This table contains calculated values of volume per atom, density and formation energy for 9 crystals that contain titanium. The calculations used SevenNet-l3i5 and were carried out in SevenNet. The column for mean atomic mass is derived from the composition alone.

| crystal | volume per atom (Å³) | density (g/cm³) | mean atomic mass (u) | formation energy (eV/atom) |
|---|---|---|---|---|
| CaTiO3 (Imma) | 11.509 | 3.9 | 27.2 | -3.14 |
| Ti2N (I4_1/amd) | 12.761 | 4.8 | 36.6 | -1.36 |
| Ti2O (CdI2 type) | 12.329 | 5.0 | 37.2 | -1.84 |
| Ti7NbC4 (R3m) | 13.498 | 4.9 | 39.7 | -0.68 |
| ZrHfTi2O8 (I-4m2) | 12.485 | 5.5 | 41.1 | -3.16 |
| Hf3TiO8 (I-42m) | 11.053 | 8.9 | 59.3 | -3.38 |
| Ti3Ag (Cu3Au type) | 17.214 | 6.1 | 62.9 | 0.05 |
| Ti2AlRu3 (P4/mmm) | 14.325 | 8.2 | 71.0 | -0.79 |
| TiNbMo (I4mm) | 16.653 | 7.9 | 78.9 | -0.11 |

The largest value of volume per atom is found for Ti3Ag, the smallest for Hf3TiO8. The two values are 17.214 Å³ and 11.053 Å³. In general, where the volume per atom is larger, the formation energy is higher too. The tendency does not hold for ZrHfTi2O8 compared with CaTiO3. Although the volume per atom of ZrHfTi2O8 is larger (12.485 Å³ against 11.509 Å³), its formation energy, -3.16 eV/atom, is lower than the -3.14 eV/atom of CaTiO3. Splitting the table into the 4 crystals that contain oxygen and the remainder gives mean volumes per atom of 11.844 Å³ and 14.890 Å³, respectively.